For 10 cadmium-doped crystals, the maximum atomic spin moment and substitution energy given here were calculated with r2SCAN, using VASP.

```
crystal,crystal structure,defect,max. spin moment of an atom (μB),substitution energy (eV)
Sc2O3,C2/m,"Cd-doped, cell of 45 atoms",0.20,8.442
Co,fcc,"Cd-doped, cell of 27 atoms",1.92,1.603
Al4Bi2O9,Pbam,"Cd-doped, cell of 30 atoms",0.17,2.530
BN,zinc blende,"Cd-doped, cell of 54 atoms",0.13,12.734
Si3N4,P31c,"Cd-doped, cell of 28 atoms",0.39,8.668
Fe,fcc,"Cd-doped, cell of 27 atoms",2.91,1.167
Al2GaN3,P3m1,"Cd-doped, cell of 48 atoms",0.21,6.286
Sc2AlInO6,R3,"Cd-doped, cell of 40 atoms",0.12,7.257
Na2SO4,Fddd,"Cd-doped, cell of 28 atoms",0.39,3.980
TiAu2,I4/mmm,"Cd-doped, cell of 27 atoms",0.54,0.901
```

The highest substitution energy in the table belongs to Cd-doped BN (12.734 eV), the lowest to Cd-doped TiAu2 (0.901 eV). A tendency can be seen for the maximum atomic spin moment to be smaller in those crystals whose substitution energy is higher.

Cd-doped Si3N4 and Cd-doped Al4Bi2O9 illustrate that the relation is not strict: Cd-doped Si3N4 has the higher substitution energy of the two (8.668 eV against 2.530 eV), yet the larger maximum atomic spin moment (0.39 μB against 0.17 μB). The 3 crystals that contain nitrogen have a mean substitution energy of 9.229 eV, against 3.697 eV for the remaining entries. All defects considered here are neutral. Their energies are given for exchange of atoms with the pure elements.